## Outward shift of the neighbours and maximum shift of a host atom for a set of point defects in crystals that contain gallium

Below are the outward shift of the neighbours and maximum shift of a host atom of 20 point defects in crystals that contain gallium. The values come from GFN1-xTB calculations done in tblite, not from measurement.

| crystal | crystal structure | defect | mean outward shift of neighbours (Å) | max. shift of a host atom (Å) |
|---|---|---|---|---|
| Ga4SbAs3 | Amm2 | As vacancy (site 1 of 2), cell of 31 atoms | -0.26 | 1.09 |
| MgGa2O4 | R3m | O vacancy (site 2 of 4), cell of 27 atoms | -0.04 | 0.96 |
| Ga2InAs3 | Imm2 | In vacancy, cell of 29 atoms | -0.45 | 0.72 |
| Ga3PO7 | R3m | O vacancy (2-fold site), cell of 32 atoms | -0.26 | 0.64 |
| GaAlAs2 | Cm | As-on-Ga antisite (site 3 of 3), cell of 24 atoms | 0.15 | 0.63 |
| Ga5BAs6 | Pmm2 | As vacancy (site 1 of 4), cell of 23 atoms | 0.48 | 0.59 |
| Al2Ga4As5N | Pm | As-on-Ga antisite (site 1 of 4), cell of 24 atoms | 0.10 | 0.59 |
| AlGa3O6 | Cm | O vacancy (site 4 of 6), cell of 29 atoms | 0.00 | 0.50 |
| AlGa5As6 | P3m1 | As-on-Ga antisite (site 3 of 5), cell of 36 atoms | 0.13 | 0.36 |
| AlGa2As2P | Pm | P-on-Al antisite (next to 1 As and 3 P), cell of 24 atoms | 0.05 | 0.28 |
| Al2GaIn2P5 | R3m | In-on-Al antisite (site 1 of 2), cell of 30 atoms | 0.22 | 0.27 |
| Ga3In3AsP5 | P3m1 | In vacancy (next to 4 P), cell of 35 atoms | -0.25 | 0.25 |
| GaInP2 | P3m1 | In vacancy, cell of 35 atoms | -0.17 | 0.21 |
| Al3Ga3As2P4 | Pmm2 | As-on-Al antisite (site 1 of 3), cell of 24 atoms | 0.19 | 0.21 |
| AlGa4As5 | Cm | Ga vacancy (site 3 of 4), cell of 29 atoms | -0.15 | 0.16 |
| AlGaInP3 | P3m1 | Ga-on-P antisite (next to 1 Al and 3 Ga), cell of 24 atoms | 0.07 | 0.16 |
| GaIn2P3 | P3m1 | In vacancy (site 1 of 2), cell of 23 atoms | -0.12 | 0.14 |
| Ga2AsP | R3m | Ga-on-As antisite, cell of 28 atoms | 0.01 | 0.13 |
| Al2GaAs2P | P3m1 | Ga-on-Al antisite (next to 1 As and 3 P), cell of 24 atoms | 0.06 | 0.07 |
| AlGa4As4P | R3m | P-on-As antisite (site 1 of 4), cell of 30 atoms | -0.05 | 0.05 |

The maximum shift of a host atom ranges from 0.05 Å for the P-on-As antisite in AlGa4As4P to 1.09 Å for the As vacancy in Ga4SbAs3. In this table, the maximum shift of a host atom and the outward shift of the neighbours show no clear relation. For the 11 entries that contain phosphorus, the maximum shift of a host atom averages 0.22 Å. The remaining entries average 0.62 Å.